Point defects in crystals that contain silicon: outward shift of the neighbours, maximum shift of a host atom and defect formation energy

The table lists outward shift of the neighbours, maximum shift of a host atom and defect formation energy for 14 point defects in crystals that contain silicon. All values were calculated with PBEsol in VASP 6.6.1.

```
crystal   crystal structure                                               defect  mean outward shift of neighbours (Å)  max. shift of a host atom (Å)  defect formation energy (eV)
Si                  diamond                         Si vacancy, cell of 31 atoms                                 -0.17                           0.17                         3.714
Be4NiSi               F-43m                  Be-on-Si antisite, cell of 24 atoms                                 -0.01                           0.02                        -0.853
LaSi                   Pnma                         Si vacancy, cell of 31 atoms                                  0.08                           0.10                         2.344
WSi2                 I4/mmm                   W-on-Si antisite, cell of 27 atoms                                  0.02                           0.04                         5.469
MnSi                  P2_13                  Si-on-Mn antisite, cell of 32 atoms                                  0.03                           0.16                         2.740
CoNi3Si8             I4/mmm                  Co-on-Si antisite, cell of 24 atoms                                  0.10                           0.15                         0.837
Si5Ge                 I-4m2           Si vacancy (site 1 of 3), cell of 29 atoms                                 -0.28                           0.29                         3.617
SiC                  P6_3mc     C-on-Si antisite (site 3 of 3), cell of 48 atoms                                 -0.19                           0.22                         3.244
VCoSi          half-Heusler                   V-on-Co antisite, cell of 24 atoms                                  0.05                           0.08                         4.402
Si13Sn                  R3m         Si vacancy (site 12 of 13), cell of 41 atoms                                 -0.42                           0.90                         3.265
Si4GeC5                P3m1            C vacancy (site 1 of 5), cell of 39 atoms                                  0.04                           0.09                         4.029
SiSn                   Imm2           Sn vacancy (site 1 of 3), cell of 29 atoms                                 -0.79                           2.55                         1.215
TaNiSi         half-Heusler                  Ni-on-Ta antisite, cell of 24 atoms                                  0.07                           0.12                        -0.342
SiGeO4               P2_1/c  O vacancy (next to 2 Ge and 1 Si), cell of 35 atoms                                 -0.02                           0.37                         5.047
```

- The largest maximum shift of a host atom is that of the Sn vacancy in SiSn, at 2.55 Å. The smallest maximum shift of a host atom is that of the Be-on-Si antisite in Be4NiSi, at 0.02 Å.
- Maximum shift of a host atom and outward shift of the neighbours tend to move in opposite directions. Where the maximum shift of a host atom is larger, the outward shift of the neighbours is mostly smaller.
- Compare the Co-on-Si antisite in CoNi3Si8 with the Be-on-Si antisite in Be4NiSi. The Co-on-Si antisite in CoNi3Si8 has the larger maximum shift of a host atom (0.15 Å against 0.02 Å), but its outward shift of the neighbours is larger (0.10 Å against -0.01 Å).